# On the distance to the site's neighbours and change in volume per atom of point defects in crystals that contain sulfur

For 13 point defects in crystals that contain sulfur, the table gives the distance to the site's neighbours and change in volume per atom as calculated with PBE in GPAW 26.7.0.

| crystal | crystal structure | defect | mean distance to neighbours (Å) | change in volume (%) |
|---|---|---|---|---|
| S | P3_221 | Se-doped, cell of 27 atoms | 2.234 | -0.031 |
| Ti2CuS4 | spinel | Ga-doped, cell of 28 atoms | 2.316 | 1.197 |
| Ge2TeS | Pm | Al-doped, cell of 32 atoms | 2.324 | -1.395 |
| Cu2ZnSnS4 | I-4 | Ga-doped, cell of 32 atoms | 2.344 | -1.586 |
| ZnCd3S4 | P-43m | Li-doped, cell of 32 atoms | 2.452 | 0.132 |
| TaAgS3 | Cmcm | 8.33% P | 2.495 | -0.558 |
| Cu2SeS | P3m1 | 16.7% Sb | 2.615 | 0.612 |
| NaLi2AgS2 | P-4m2 | Zn-doped, cell of 24 atoms | 2.698 | 1.490 |
| HfSn3S8 | R-3m | 6.25% Cl | 2.803 | 1.362 |
| MgZn5S6 | P3m1 | I-doped, cell of 36 atoms | 2.862 | 3.906 |
| CdPbTeS | R3m | 25% As | 2.920 | 0.378 |
| TeS3 | Im-3m | I-doped, cell of 32 atoms | 2.964 | 1.755 |
| Cd3TeSeS | P3m1 | 25% I | 3.106 | 4.967 |

With 3.106 Å, Cd3TeSeS with 25% I has the largest distance to the site's neighbours of all, while the distance to the site's neighbours of Se-doped S, 2.234 Å, is the smallest in the table. The change in volume per atom and the distance to the site's neighbours mostly rise together: crystals with a larger change in volume per atom usually show a larger distance to the site's neighbours. Ga-doped Ti2CuS4 and TaAgS3 with 8.33% P go against this tendency: Ga-doped Ti2CuS4 has the larger change in volume per atom of the two (1.197 % against -0.558 %), yet its distance to the site's neighbours, 2.316 Å, is smaller than that of TaAgS3 with 8.33% P, 2.495 Å. The mean distance to the site's neighbours is 2.829 Å for the 4 crystals that contain tellurium and 2.535 Å for the others.